### Calculated density of states near the Fermi level and mean nearest-neighbour distance for films that contain iridium

Listed below are 13 films that contain iridium. Their density of states near the Fermi level and mean nearest-neighbour distance were calculated in the unnamed plane-wave code with PBE.

| crystal | crystal structure | film | DOS within 0.2 eV of the Fermi level (states/eV per atom) | mean nearest-neighbour distance (Å) |
|---|---|---|---|---|
| Rh5Ir(100) | C2/m | 6.6 Å | 1.7 | 2.66 |
| Co2Ir(110) | – | 8 Å, Ir at the surface | 1.4 | 2.48 |
| Co2Pt3Ir(11-20) | – | 8 Å, Ir at the surface | 1.3 | 2.58 |
| IrO2(100) | rutile | 6.8 Å | 0.8 | 1.96 |
| ZrTaIr2Si2(100) | Pmn2_1 | 7.8 Å | 0.7 | 2.47 |
| LaIrGe3(100) | I4mm | 4.5 Å | 0.7 | 2.63 |
| IrSi(100) | Pnma | 13.9 Å | 0.6 | 2.40 |
| NiPd2IrGe2(010) | P2_1/m | 5.7 Å | 0.6 | 2.44 |
| CoIrSi4(101) | P4/mmm | 6.4 Å | 0.5 | 2.31 |
| TaCo3Ir3Si3Ge2(100) | – | 14 Å, Ta at the surface | 0.5 | 2.39 |
| Al5Cu5Ag3Ir2(100) | – | 8 Å, Ir at the surface | 0.4 | 2.55 |
| Ni2PdIrSi4(010) | – | 12 Å, Pd at the surface | 0.4 | 2.35 |
| IrSn4(110) | Ccce | 11.3 Å | 0.4 | 2.71 |

Despite close mean nearest-neighbour distance values of 2.48 Å and 2.47 Å, Co2Ir(110) and ZrTaIr2Si2(100) differ clearly in density of states near the Fermi level: 1.4 states/eV per atom and 0.7 states/eV per atom. Mean nearest-neighbour distance and density of states near the Fermi level show no clear relation in this table.